## Elastic constant C33, density and Poisson's ratio across crystals of space group I-4m2 that contain oxygen

Take 7 crystals of space group I-4m2 that contain oxygen. Their elastic constant C33, density and Poisson's ratio, as listed below, were obtained from MACE-MPA-0 calculations in MACE. The mean atomic mass is the exception among the columns. It follows from the formula alone.

```
crystal     C33 (GPa)  density (g/cm³)  mean atomic mass (u)  Poisson's ratio
HfGeO4            254             6.91                  52.5           0.3340
HfNbGe2O8         414             6.44                  45.4           0.3256
HfTiSiGeO8        390             5.77                  37.9           0.3472
YNbSiGeO8         383             4.75                  34.2           0.3292
LaNbSi2O8         417             4.70                  34.7           0.3486
YNbSi2O8          435             4.39                  30.5           0.3216
ScNbSi2O8         445             4.11                  26.8           0.3101
```

The elastic constant C33 and the density tend to go opposite ways. A higher elastic constant C33 usually comes with a lower density. There can be exceptions. Compare HfNbGe2O8 with YNbSiGeO8. The elastic constant C33 is 414 GPa for HfNbGe2O8 and 383 GPa for YNbSiGeO8. The density is 6.44 g/cm³ for HfNbGe2O8 and 4.75 g/cm³ for YNbSiGeO8. So here the trend breaks, since the density of HfNbGe2O8 is higher. Take HfNbGe2O8 and LaNbSi2O8. The elastic constant C33 barely differs, 414 GPa versus 417 GPa. The density does differ, 6.44 g/cm³ versus 4.70 g/cm³. ScNbSi2O8 has the highest elastic constant C33 here, 445 GPa. HfGeO4 has the lowest, 254 GPa. 4 of the crystals contain germanium. Their average elastic constant C33 comes to 360 GPa. The other crystals average 432 GPa.